## A table of maximum gap near the Fermi level and maximum atomic spin moment for point defects in crystals that contain iodine

For 12 point defects in crystals that contain iodine, the maximum gap near the Fermi level and maximum atomic spin moment were calculated with PBE+D3(BJ). The calculations were done in GPAW 26.7.0. The table shows the results.

| crystal | crystal structure | defect | max. gap near the Fermi level (eV) | max. spin moment of an atom (μB) |
|---|---|---|---|---|
| CdHgI2Br2 | P-4m2 | Se-doped, cell of 24 atoms | 0.8 | 0.34 |
| CdHgI4 | P-4m2 | Te-doped, cell of 24 atoms | 0.8 | 0.32 |
| BeI2 | Ibam | Cu-doped, cell of 30 atoms | 3.3 | 0.30 |
| CdI2 | P6_3mc | S-doped, cell of 24 atoms | 2.0 | 0.23 |
| Sb2SeSI2 | Pmn2_1 | S-on-Sb antisite (3-fold site), cell of 24 atoms | 0.5 | 0.20 |
| ZrZnI6 | R3 | H interstitial, cell of 33 atoms | 1.4 | 0.20 |
| MgHgI4 | P2_1/m | I-on-Hg antisite, cell of 24 atoms | 1.3 | 0.18 |
| SbI3Cl8 | P-1 | 8.33% Se | 0.4 | 0.16 |
| Sb4Se3SI4 | Pm | Se-on-I antisite (site 3 of 4), cell of 24 atoms | 1.2 | 0.13 |
| SbSeI | Pnma | Bi-doped, cell of 24 atoms | 0.7 | 0.10 |
| SnPb2I4Br2 | P3m1 | I vacancy (site 2 of 4), cell of 35 atoms | 1.3 | 0.09 |
| PbI2 | P6_3mc | I vacancy (site 3 of 4), cell of 35 atoms | 1.1 | 0.06 |

The largest maximum gap near the Fermi level in the table belongs to Cu-doped BeI2 (3.3 eV). The smallest maximum gap near the Fermi level belongs to SbI3Cl8 with 8.33% Se (0.4 eV). In this table, the maximum gap near the Fermi level and the maximum atomic spin moment are not clearly related. A mean maximum gap near the Fermi level of 0.7 eV is found for the 4 crystals that contain antimony. The remaining crystals give a mean of 1.5 eV.